A look at point defects in crystals that contain aluminium through their maximum gap near the Fermi level, change in volume per atom and distance to the site's neighbours

What follows is a table of 10 point defects in crystals that contain aluminium. For each, the maximum gap near the Fermi level, change in volume per atom and distance to the site's neighbours come from calculations with PBEsol, carried out in CP2K 2026.2.

```json
[
  {"crystal": "AlIn2AsP2", "crystal structure": "P3m1", "defect": "Te-doped, cell of 24 atoms", "max. gap near the Fermi level (eV)": 0.45, "change in volume (%)": 2.56, "mean distance to neighbours (Å)": 2.844},
  {"crystal": "Al4Sb3P", "crystal structure": "Cm", "defect": "16.7% Te", "max. gap near the Fermi level (eV)": 0.39, "change in volume (%)": 0.20, "mean distance to neighbours (Å)": 2.758},
  {"crystal": "AlP", "crystal structure": "zinc blende", "defect": "Cl-doped, cell of 54 atoms", "max. gap near the Fermi level (eV)": 1.54, "change in volume (%)": 0.17, "mean distance to neighbours (Å)": 2.643},
  {"crystal": "AlIn3P4", "crystal structure": "P-43m", "defect": "Hg-doped, cell of 32 atoms", "max. gap near the Fermi level (eV)": 0.81, "change in volume (%)": 1.12, "mean distance to neighbours (Å)": 2.536},
  {"crystal": "AlAgS2", "crystal structure": "P3m1", "defect": "11.1% Ge", "max. gap near the Fermi level (eV)": 0.66, "change in volume (%)": 1.00, "mean distance to neighbours (Å)": 2.533},
  {"crystal": "Al2AsP", "crystal structure": "P-4m2", "defect": "Ge-doped, cell of 32 atoms", "max. gap near the Fermi level (eV)": 0.89, "change in volume (%)": 0.33, "mean distance to neighbours (Å)": 2.458},
  {"crystal": "AlInAsP", "crystal structure": "Pmm2", "defect": "Ga-doped, cell of 24 atoms", "max. gap near the Fermi level (eV)": 0.54, "change in volume (%)": -0.09, "mean distance to neighbours (Å)": 2.419},
  {"crystal": "Al3Ga3PN5", "crystal structure": "P1", "defect": "20% S", "max. gap near the Fermi level (eV)": 1.50, "change in volume (%)": 10.72, "mean distance to neighbours (Å)": 2.369},
  {"crystal": "AlN", "crystal structure": "wurtzite", "defect": "25% C", "max. gap near the Fermi level (eV)": 2.47, "change in volume (%)": 4.20, "mean distance to neighbours (Å)": 2.007},
  {"crystal": "GaAl3N4", "crystal structure": "P3m1", "defect": "Ge-doped, cell of 32 atoms", "max. gap near the Fermi level (eV)": 2.87, "change in volume (%)": 1.26, "mean distance to neighbours (Å)": 1.977}
]
```

The distance to the site's neighbours ranges from 1.977 Å for Ge-doped GaAl3N4 up to 2.844 Å for Te-doped AlIn2AsP2. The maximum gap near the Fermi level and the distance to the site's neighbours are broadly linked in an inverse way, in that crystals with a larger maximum gap near the Fermi level mostly show a smaller distance to the site's neighbours. One exception is Cl-doped AlP. Its maximum gap near the Fermi level of 1.54 eV is larger than the 0.54 eV of Ga-doped AlInAsP, but its distance to the site's neighbours, at 2.643 Å, is larger than that of Ga-doped AlInAsP, at 2.419 Å. The 3 crystals that contain nitrogen have a mean distance to the site's neighbours of 2.118 Å, while the rest average 2.599 Å.